Here are 8 films that contain indium together with their band gap, mean nearest-neighbour distance and work function. These values are calculated, not measured: the method is r2SCAN, and the program is the unnamed code.

```
crystal           crystal structure                     film  band gap (eV)  mean nearest-neighbour distance (Å)  work function (eV)
LaInO(100)                   P4/nmm                    6.1 Å           0.00                                2.541                2.81
AlIn2SbP2(100)                 I4mm                    3.7 Å           0.00                                2.433                3.54
Hf2In5(100)                  P4/mbm                   15.3 Å           0.00                                2.990                3.84
In3Ru(100)                        –  10 Å, In at the surface           0.00                                2.668                4.07
In3Ag2(110)                       –  13 Å, Ag at the surface           0.00                                2.911                4.14
InN(110)                  rock salt                    8.2 Å           0.00                                2.259                4.47
InBSbN(11-20)                   R3m                    7.2 Å           0.00                                1.833                4.49
Ta4InTe4Se4(001)              F-43m                    5.6 Å           0.00                                2.619                4.68
```

Of all the crystals listed, Hf2In5(100) has the largest mean nearest-neighbour distance, 2.990 Å, while InBSbN(11-20) has the smallest, 1.833 Å. If we sort the crystals by work function, the mean nearest-neighbour distance values come out in no recognisable order.